We calculated the density of states near the Fermi level and substitution energy of 7 point defects in crystals that contain indium. The calculations used PBE and were run in SIESTA.

```
crystal     crystal structure                      defect  DOS within 0.4 eV of the Fermi level (states/eV per atom)  substitution energy (eV)
GaIn2SbAs2               P3m1  Cd-doped, cell of 24 atoms                                                        0.1                      0.38
CaIn2                P6_3/mmc  La-doped, cell of 36 atoms                                                        0.2                     −0.02
InAu                   P4/mmm  Hg-doped, cell of 32 atoms                                                        0.3                      0.16
LaIn5Ir                P4/mmm  Hg-doped, cell of 28 atoms                                                        0.4                     −0.62
KIn4                   I4/mmm  Cs-doped, cell of 25 atoms                                                        0.4                     −0.11
InTl                     R-3m  Pb-doped, cell of 32 atoms                                                        0.6                     −0.08
Ca4InBi                  P4mm  Na-doped, cell of 24 atoms                                                        0.6                      0.64
```

The data give no clear trend between the substitution energy and the density of states near the Fermi level. Na-doped Ca4InBi has the highest substitution energy in the table, 0.64 eV. Hg-doped LaIn5Ir has the lowest, −0.62 eV.

The defects carry no charge. Their energies refer to the pure elements as the source and sink of atoms.